The mean nearest-neighbour distance and density of 18 crystals that contain caesium were obtained from MACE-MPA-0 calculations performed with MACE and are collected in the table. The column for the mean atomic mass is given by the formula and does not depend on the calculations.

```
crystal              mean atomic mass (u)  mean nearest-neighbour distance (Å)  density (g/cm³)
CsPH2O4 (P2_1)                       28.7                                 1.48             3.05
CsAlBr2Cl2 (R3m)                     65.1                                 2.70             3.48
CsCoCl3 (P6_3/mmc)                   59.6                                 2.70             3.49
Cs2LiLuCl6 (R-3m)                    66.0                                 2.81             3.62
CsSrBr3 (Pnma)                       92.0                                 3.18             3.66
CsO2 (I4/mmm)                        55.0                                 1.88             3.74
CsAlSO (Pmm2)                        52.0                                 2.24             3.76
Cs2InAgCl6 (Fm-3m)                   70.1                                 2.83             3.80
CsCrP2Se7 (C2)                       72.7                                 2.40             3.86
Cs4VInP4 (I222)                      82.1                                 2.82             3.88
CsLiZnF4 (P4/mmm)                    40.2                                 2.21             3.90
Cs2LiAlI6 (P4/mmm)                  106.1                                 3.07             4.20
CsGeI2Br (P4/mmm)                   107.8                                 3.17             4.35
CsPbI2Cl (P4/mmm)                   125.9                                 3.29             4.39
CsCdIBr2 (P4/mmm)                   106.4                                 3.11             4.55
CsNbO3 (R3m)                         54.8                                 2.10             5.69
CsAsO2 (P6_3/mmc)                    60.0                                 2.46             5.76
Cs2LaTa2O8 (P4/mmm)                  68.8                                 2.31             6.35
```

- The extremes of the mean nearest-neighbour distance are given by CsPbI2Cl with 3.29 Å at the upper end and by CsPH2O4 with 1.48 Å at the lower end.
- A tendency is observed for the mean atomic mass to be higher where the mean nearest-neighbour distance is larger.
- A departure from this tendency is seen for CsCoCl3 and Cs2LaTa2O8. Although the mean nearest-neighbour distance of CsCoCl3 (2.70 Å) is larger than that of Cs2LaTa2O8 (2.31 Å), its mean atomic mass is lower, at 59.6 u against 68.8 u.
- A further exception is observed for Cs2LiLuCl6 and CsCrP2Se7: the mean nearest-neighbour distance of Cs2LiLuCl6 is larger (2.81 Å against 2.40 Å), but its mean atomic mass is lower than that of CsCrP2Se7 (66.0 u against 72.7 u).